The table lists defect formation energy, outward shift of the neighbours and maximum shift of a host atom for 10 point defects in crystals that contain oxygen, calculated with SevenNet-0 in SevenNet 0.13.0.

```
crystal    crystal structure                                                                             defect  defect formation energy (eV)  mean outward shift of neighbours (Å)  max. shift of a host atom (Å)
AlGa3O6                   R3                                  Al-on-Ga antisite (site 3 of 3), cell of 40 atoms                          -2.9                                -0.057                           0.07
Li2TaNbO6                 R3                                  Ta-on-Li antisite (site 1 of 2), cell of 40 atoms                           1.9                                -0.056                           0.17
InAgPt3O8                R3m                                          O vacancy (site 2 of 4), cell of 25 atoms                           2.0                                -0.026                           0.04
GeSn3O8                 Immm                                          O vacancy (site 2 of 3), cell of 23 atoms                           4.1                                -0.001                           0.70
ZrHfO4                 P-4m2  O vacancy (next to 2 Hf), +1% biaxial strain in the (001) plane, cell of 23 atoms                           6.5                                 0.036                           0.15
Zn3CdO4                 P3m1                                         Cd vacancy (site 2 of 2), cell of 47 atoms                           4.2                                 0.078                           0.34
ZnCdO2                  P3m1                                                       Cd vacancy, cell of 35 atoms                           4.1                                 0.102                           0.27
BeO                 wurtzite                                                       Be vacancy, cell of 35 atoms                           8.4                                 0.151                           0.18
HfSnO4                  Cmmm                                                       Hf vacancy, cell of 23 atoms                          16.7                                 0.161                           0.19
TiIrO4                  Cmmm                                                       Ir vacancy, cell of 23 atoms                           3.0                                 0.165                           0.24
```

Of all entries, the Ir vacancy in TiIrO4 has the largest outward shift of the neighbours at 0.165 Å, while the Al-on-Ga antisite in AlGa3O6 has the smallest at -0.057 Å. As a rule, though not without exceptions, a crystal with a higher defect formation energy also has a larger outward shift of the neighbours. The O vacancy in ZrHfO4 and the Ir vacancy in TiIrO4 run against this: the O vacancy in ZrHfO4 has the higher defect formation energy (6.5 eV against 3.0 eV), yet its outward shift of the neighbours is smaller, 0.036 Å against 0.165 Å.

The defect energies assume neutral defects and atoms exchanged with the pure elements.